**A table of density and mean nearest-neighbour distance for crystals of space group Pm**

Calculations with MACE-MPA-0 in MACE 0.3.16 provide the density and mean nearest-neighbour distance of the 10 crystals of space group Pm gathered in the table below. Unlike the other columns, the mean atomic mass requires no calculation of this kind, since it is fixed by the formula alone.

```
crystal       density (g/cm³)  mean atomic mass (u)  mean nearest-neighbour distance (Å)
PdIr3Si4                 11.3                 99.43                               2.4178
Cu4AgPt                  11.3                 92.86                               2.5868
CoNiPd2Ge4                8.6                 77.62                               2.4144
AlGa6InAs8                4.9                 72.47                               2.4903
Mg3CdHg4O8                7.4                 69.73                               2.0870
Ge2SnN4                   5.4                 45.71                               1.8909
Zr2Si2GeSnN8              4.6                 38.72                               1.8587
Zr2SiGeO8                 5.2                 34.26                               1.9213
Al3InN4                   4.4                 31.47                               1.9244
Mg4ZnCdO6                 4.9                 30.92                               2.1321
```

A mean density of 4.8 g/cm³ is found for the 3 crystals that contain nitrogen, and of 7.7 g/cm³ for the rest. A tendency can be seen between the two properties, in that a higher density usually comes with a higher mean atomic mass. Compare Ge2SnN4 and AlGa6InAs8. Although the density of Ge2SnN4 is higher (5.4 g/cm³ against 4.9 g/cm³), its mean atomic mass (45.71 u) is lower than the 72.47 u of AlGa6InAs8. The lower density of AlGa6InAs8 may seem surprising, given that its atoms are heavier than those of Ge2SnN4. The explanation lies wholly in the volume per atom, which is 24.4 Å³ for AlGa6InAs8 and only 14.1 Å³ for Ge2SnN4, and density is the mean atomic mass divided by this volume.